**Calculated outward shift of the neighbours and maximum shift of a host atom of point defects in crystals that contain indium**

For this exercise we take 6 point defects in crystals that contain indium and tabulate their outward shift of the neighbours and maximum shift of a host atom. Every value was calculated with CHGNet 0.3.0+D3(BJ), using the chgnet package.

| crystal | crystal structure | defect | mean outward shift of neighbours (Å) | max. shift of a host atom (Å) |
|---|---|---|---|---|
| GaIn2As3 | Imm2 | In-on-Ga antisite, cell of 30 atoms | 0.17 | 0.21 |
| Al2InN3 | P3m1 | N vacancy (site 1 of 6), cell of 35 atoms | 0.10 | 0.41 |
| AlInCdO4 | Imma | Cd-on-In antisite, cell of 28 atoms | 0.08 | 0.10 |
| Al4InAs3P2 | R3m | P vacancy (next to 4 Al), cell of 29 atoms | -0.13 | 0.28 |
| GaIn3TeSe3 | P3m1 | In-on-Te antisite, cell of 32 atoms | -0.50 | 0.53 |
| In4TeSeS2 | P3m1 | Se vacancy (site 2 of 2), cell of 47 atoms | -0.52 | 0.52 |

The maximum shift of a host atom and the outward shift of the neighbours broadly move in opposite directions: the crystals with a larger maximum shift of a host atom are, for the most part, those with a smaller outward shift of the neighbours. Compare the In-on-Ga antisite in GaIn2As3 with the Cd-on-In antisite in AlInCdO4: the In-on-Ga antisite in GaIn2As3 has the larger maximum shift of a host atom, 0.21 Å as against 0.10 Å, and yet its outward shift of the neighbours (0.17 Å) is larger than that of the Cd-on-In antisite in AlInCdO4 (0.08 Å).